# Exercise: comparing change in volume per atom, distance to the site's neighbours and maximum atomic spin moment across point defects in crystals that contain barium

The following table collects the change in volume per atom, distance to the site's neighbours and maximum atomic spin moment for 10 point defects in crystals that contain barium. Every entry comes from a calculation with r2SCAN+D3(BJ)-ATM in the unnamed plane-wave code.

```
crystal     crystal structure                      defect  change in volume (%)  mean distance to neighbours (Å)  max. spin moment of an atom (μB)
BaIF                   P4/nmm  Te-doped, cell of 24 atoms                   0.5                            3.978                              0.64
Ba3In2SeO5             P4/mmm   P-doped, cell of 44 atoms                   0.2                            3.857                              0.74
Ba3MoO6                  C2/m   P-doped, cell of 30 atoms                   4.3                            2.598                              0.51
BaZrO3       cubic perovskite   P-doped, cell of 40 atoms                   3.0                            2.435                              0.47
Ba2LaRuO6                 P-1   F-doped, cell of 40 atoms                   0.4                            2.129                              1.72
Ba2LaTaO6                 R-3   N-doped, cell of 30 atoms                   0.6                            2.071                              0.69
Ba2ZrSnO6               Fm-3m  Nb-doped, cell of 40 atoms                  −0.1                            2.047                              0.38
Ba2LaSbO6                 R-3   N-doped, cell of 40 atoms                   0.5                            2.041                              0.64
Ba2SnO4                I4/mmm   V-doped, cell of 35 atoms                  −1.6                            1.970                              0.85
Ba3SiO5                I4/mcm   B-doped, cell of 72 atoms                  −1.0                            1.511                              0.08
```

Comparing distance to the site's neighbours with maximum atomic spin moment, we find no clear relation between the two in this table. Reading down the maximum atomic spin moment column, F-doped Ba2LaRuO6 has the largest value at 1.72 μB, and B-doped Ba3SiO5 has the smallest at 0.08 μB. If we pick out the 3 crystals that contain lanthanum, their mean maximum atomic spin moment is 1.02 μB, compared with 0.52 μB for the remaining ones.